We calculated the elastic constant C44, elastic constant C12 and maximum zone-centre phonon frequency without LO shift of 7 crystals of four elements with SevenNet-l3i5, using SevenNet 0.13.0. The values are collected below.

<table>
<tr><th>crystal</th><th>structure</th><th>C44 (GPa)</th><th>C12 (GPa)</th><th>max. phonon at Γ, no LO shift (cm⁻¹)</th></tr>
<tr><td>Al3InSb3As</td><td>R3m</td><td>15.02</td><td>34.73</td><td>305</td></tr>
<tr><td>Sr2Sc2As2C</td><td>P-6m2</td><td>23.10</td><td>60.80</td><td>461</td></tr>
<tr><td>Y2ScGaN4</td><td>I4/mmm</td><td>102.28</td><td>99.79</td><td>555</td></tr>
<tr><td>Hf4AlGeC2</td><td>P-6m2</td><td>69.98</td><td>100.78</td><td>511</td></tr>
<tr><td>LaFe2RuO6</td><td>R3</td><td>40.61</td><td>127.07</td><td>514</td></tr>
<tr><td>Zr2TaC2N</td><td>P-3m1</td><td>147.83</td><td>167.05</td><td>581</td></tr>
<tr><td>HfTi4NbN6</td><td>P3m1</td><td>144.24</td><td>189.61</td><td>591</td></tr>
</table>

There is a general tendency for the elastic constant C12 to be higher in crystals where the maximum zone-centre phonon frequency without LO shift is higher. Y2ScGaN4 goes against this tendency. Its maximum zone-centre phonon frequency without LO shift is higher than that of Hf4AlGeC2 (555 cm⁻¹ against 511 cm⁻¹), yet its elastic constant C12 is lower (99.79 GPa against 100.78 GPa).